The table below lists the maximum gap near the Fermi level, maximum atomic spin moment and outward shift of the neighbours of 9 point defects in crystals that contain phosphorus, all calculated with r2SCAN in GPAW.

| crystal | crystal structure | defect | max. gap near the Fermi level (eV) | max. spin moment of an atom (μB) | mean outward shift of neighbours (Å) |
|---|---|---|---|---|---|
| Al3As2P | I-4m2 | P vacancy, cell of 29 atoms | 1.201 | 0.05 | -0.157 |
| Al2AsP | R3m | P vacancy, cell of 27 atoms | 1.165 | 0.07 | -0.155 |
| KLi2PS4 | I-42m | S-on-P antisite, cell of 32 atoms | 1.135 | 0.11 | 0.093 |
| K4ZnP2 | R-3m | Zn vacancy, cell of 27 atoms | 0.980 | 0.00 | -0.999 |
| Na3P | P6_3/mmc | Na vacancy (9-fold site), cell of 23 atoms | 0.870 | 0.11 | -0.265 |
| Al4As3P | Pmm2 | P vacancy, cell of 31 atoms | 0.864 | 0.10 | -0.175 |
| AlP | wurtzite | Al-on-P antisite, cell of 36 atoms | 0.578 | 0.21 | 0.169 |
| NaPSe2 | C2/m | P-on-Se antisite (4-fold site), cell of 32 atoms | 0.483 | 0.14 | -0.136 |
| B6P | R-3m | P vacancy, cell of 27 atoms | 0.427 | 0.28 | 0.031 |

The outward shift of the neighbours is largest for the Al-on-P antisite in AlP (0.169 Å) and smallest for the Zn vacancy in K4ZnP2 (-0.999 Å). Taken across the table, the crystals with the larger outward shift of the neighbours mostly show the larger maximum atomic spin moment too. The P vacancy in Al2AsP goes against this: its outward shift of the neighbours is larger than that of the Na vacancy in Na3P (-0.155 Å against -0.265 Å), yet its maximum atomic spin moment is smaller (0.07 μB against 0.11 μB).